### Computed values: electron affinity, ionisation energy and minimum direct gap of films that contain oxygen

Below are 16 films that contain oxygen. For each, the electron affinity, ionisation energy and minimum direct gap were calculated. The calculations used MS2 in VASP 6.6.1. The geometries were not relaxed in these runs. They had been relaxed with r2SCAN before.

| crystal | crystal structure | film | electron affinity (eV) | ionisation energy (eV) | minimum direct gap (eV) |
|---|---|---|---|---|---|
| CaSO4(100) | Cmcm | 10.5 Å | 1.51 | 7.610 | 6.2 |
| Al2O3(100) | C2/m | 17.4 Å | 2.12 | 6.940 | 5.1 |
| Y2O3(0001) | P-3m1 | 11.6 Å | 2.02 | 6.423 | 4.5 |
| BiPO4(001) | Cmcm | 10.8 Å | 3.25 | 7.355 | 4.2 |
| YAsO4(110) | I4_1/amd | 10.0 Å | 3.76 | 7.768 | 4.0 |
| NaMoO3F(010) | P2_1/m | 7.4 Å | 4.90 | 8.309 | 3.4 |
| NbBiO4(110) | Cmc2_1 | 3.8 Å | 3.85 | 7.077 | 3.3 |
| MgO(10-10) | wurtzite | 8.6 Å | 2.40 | 5.497 | 3.3 |
| ZnWO4(001) | P2/c | 12.3 Å | 4.98 | 7.855 | 3.1 |
| SiGeO4(010) | Cmmm | 12.3 Å | 5.19 | 7.991 | 2.8 |
| NaNO2(010) | Imm2 | 10.8 Å | 4.16 | 6.604 | 2.5 |
| MgSb2O6(100) | P4_2/mnm | 7.1 Å | 6.18 | 8.386 | 2.2 |
| SnO2(0001) | P3_221 | 10.4 Å | 5.47 | 7.542 | 2.1 |
| Ca2PbO4(010) | Pbam | 14.6 Å | 3.24 | 5.002 | 2.0 |
| HfSnO4(100) | Cmmm | 16.9 Å | 5.81 | 7.469 | 1.8 |
| GeSnO4(001) | I4_1/a | 8.0 Å | 6.43 | 8.068 | 1.7 |

For CaSO4(100), the minimum direct gap is 6.2 eV. No other crystal here reaches that. At the other end stands GeSnO4(001), with 1.7 eV. Where the minimum direct gap is larger, the electron affinity is mostly smaller. NaMoO3F(010) is an exception. Its minimum direct gap is larger than that of Ca2PbO4(010), 3.4 eV against 2.0 eV. Yet its electron affinity is larger, 4.90 eV against 3.24 eV. The tendency fails for YAsO4(110) and MgO(10-10) too. With 4.0 eV against 3.3 eV, YAsO4(110) has the larger minimum direct gap. Its electron affinity, 3.76 eV, is larger than the 2.40 eV found for MgO(10-10). 3 crystals in the table contain tin. Their mean minimum direct gap is 1.9 eV. The others average 3.6 eV.